Zirconium interstitials: defect formation energy and maximum shift of a host atom

The values in this table are defect formation energy and maximum shift of a host atom for 10 zirconium interstitials, calculated in the unnamed plane-wave code at the PBEsol level.

```
crystal      crystal structure                             defect  defect formation energy (eV)  max. shift of a host atom (Å)
Zr2PtIr3Si4              P-4m2  Zr interstitial, cell of 31 atoms                         4.381                          1.065
ZrTiSi2                 Pmn2_1  Zr interstitial, cell of 33 atoms                         4.359                          3.347
Zr2SN2                P6_3/mmc  Zr interstitial, cell of 41 atoms                         3.833                          0.198
Zr2Fe                   I4/mcm  Zr interstitial, cell of 25 atoms                         3.557                          0.417
ZrS2                    P2_1/c  Zr interstitial, cell of 25 atoms                         3.267                          0.400
ZrHf3O8                  P-4m2  Zr interstitial, cell of 49 atoms                         3.030                          0.196
Zr4O                       R-3  Zr interstitial, cell of 31 atoms                         2.840                          0.679
ZrPtGe2                 Pmn2_1  Zr interstitial, cell of 33 atoms                         1.074                          2.012
ZrHfSO3                   Pmm2  Zr interstitial, cell of 25 atoms                         0.238                          0.551
SrZrTeO6                  P312  Zr interstitial, cell of 28 atoms                        −4.271                          0.456
```

The Zr interstitial in Zr2PtIr3Si4 has the highest defect formation energy, at 4.381 eV, while the Zr interstitial in SrZrTeO6 has the lowest, at −4.271 eV. The maximum shift of a host atom does not say much about the defect formation energy here. The two do not follow any clear pattern. All defects here are neutral. Their energies refer to atoms exchanged with the pure elements.